### Zinc-doped crystals and their computed substitution energy, maximum gap near the Fermi level and change in volume per atom

I calculated the substitution energy, maximum gap near the Fermi level and change in volume per atom of 6 zinc-doped crystals with r2SCAN+rVV10, using the unnamed plane-wave code, and put the results in the table below.

\begin{tabular}{lrrrrr}
\hline
crystal & crystal structure & defect & substitution energy (eV) & max. gap near the Fermi level (eV) & change in volume (\%) \\
\hline
GeSb2Te4 & R3m & Zn-doped, cell of 28 atoms & -0.592 & 0.51 & 0.181 \\
CuInS2 & P-4m2 & Zn-doped, cell of 32 atoms & -0.059 & 0.53 & -1.733 \\
CdGeP2 & I-42d & Zn-doped, cell of 32 atoms & 1.220 & 1.28 & -0.084 \\
Mg2AlAgTe4 & I-42m & Zn-doped, cell of 40 atoms & 1.271 & 2.26 & -0.218 \\
CdSiP2 & I-42d & Zn-doped, cell of 32 atoms & 1.911 & 1.59 & 0.720 \\
CaF2 & fluorite & Zn-doped, cell of 24 atoms & 5.643 & 7.03 & -1.692 \\
\hline
\end{tabular}

I get the highest substitution energy for Zn-doped CaF2, 5.643 eV, and the lowest substitution energy for Zn-doped GeSb2Te4, -0.592 eV. In general, the substitution energy and the maximum gap near the Fermi level go up together here. Where the substitution energy is higher, the maximum gap near the Fermi level tends to be larger too. One case that doesn't fit is Zn-doped CdSiP2 compared with Zn-doped Mg2AlAgTe4. The substitution energy of Zn-doped CdSiP2 is 1.911 eV and that of Zn-doped Mg2AlAgTe4 is 1.271 eV, but the maximum gap near the Fermi level of Zn-doped CdSiP2 (1.59 eV) is smaller than the 2.26 eV of Zn-doped Mg2AlAgTe4.

All defects here are neutral, with energies given for atoms exchanged with the pure elements.